Crystals of space group Imma: shear modulus, volume per atom and Poisson's ratio

For 14 crystals of space group Imma, shear modulus, volume per atom and Poisson's ratio were calculated with PET-OMAD-S in UPET, and the table gives the results. These calculations do not show whether all of these crystals can be made, and some exist only on paper.

```
crystal,shear modulus (GPa),volume per atom (Å³),Poisson's ratio
Mg3ZnTeSe3,34.30,21.27,0.255
K2Mg2SbP,16.23,28.10,0.226
Cd3SnTe4,22.61,27.79,0.301
Pb2SeS,23.87,27.08,0.295
ZrNbW,41.38,18.84,0.385
TaVRe,76.13,15.34,0.356
K2Li2TeS,13.88,25.33,0.227
InRuPb,35.94,22.01,0.341
AlCuAg,55.18,14.33,0.287
TiSnS4,26.38,21.05,0.238
TiVRe,58.88,15.08,0.364
AlCuIr,76.20,12.85,0.331
ScAlGa,59.70,17.20,0.215
TiCoCuO4,55.59,9.82,0.365
```

Volume per atom ranges from 9.82 Å³ for TiCoCuO4 to 28.10 Å³ for K2Mg2SbP. Shear modulus and volume per atom tend to move in opposite directions in this table. TaVRe and TiCoCuO4 go against this tendency. The shear modulus of TaVRe is 76.13 GPa and that of TiCoCuO4 is 55.59 GPa, but the volume per atom of TaVRe, 15.34 Å³, is larger than that of TiCoCuO4, 9.82 Å³. The volume per atom averages 12.33 Å³ among the 3 crystals that contain copper and 21.74 Å³ among the rest.